**Crystals that contain yttrium compared by bulk modulus, elastic constant C11 and mean nearest-neighbour distance**

For a first look at crystals that contain yttrium, the table shows the bulk modulus, elastic constant C11 and mean nearest-neighbour distance of 9 of them, as calculated with PET-OMat-S in UPET.

| crystal | bulk modulus (GPa) | C11 (GPa) | mean nearest-neighbour distance (Å) |
|---|---|---|---|
| Y2MnIrPb2 (P-4m2) | 70.3 | 103.50 | 2.941 |
| YGaN2 (R3m) | 113.5 | 159.06 | 2.056 |
| Y2MnFePb2 (P-4m2) | 64.8 | 88.52 | 2.943 |
| YNi3 (Cu3Au type) | 117.9 | 170.02 | 2.719 |
| YTi3N4 (Pm-3m) | 228.4 | 445.91 | 2.218 |
| YAl4N5 (R-3m) | 209.2 | 409.49 | 2.102 |
| YCoPb5 (P4/mmm) | 49.5 | 60.23 | 3.016 |
| YSc3N (Pm-3m) | 70.3 | 85.86 | 2.519 |
| CaY2SnS6 (P-6m2) | 56.5 | 69.61 | 2.607 |

As a general tendency, the elastic constant C11 is higher where the bulk modulus is higher. The trend is not followed by YSc3N and Y2MnFePb2. The bulk modulus of YSc3N is higher (70.3 GPa, against 64.8 GPa for Y2MnFePb2), while the elastic constant C11 of YSc3N, at 85.86 GPa, is lower than the 88.52 GPa of Y2MnFePb2. Of all the crystals in the table, YTi3N4 has the highest bulk modulus, 228.4 GPa, and YCoPb5 has the lowest, 49.5 GPa. The 4 crystals that contain nitrogen have a mean bulk modulus of 155.3 GPa. For the others, the mean is 71.8 GPa.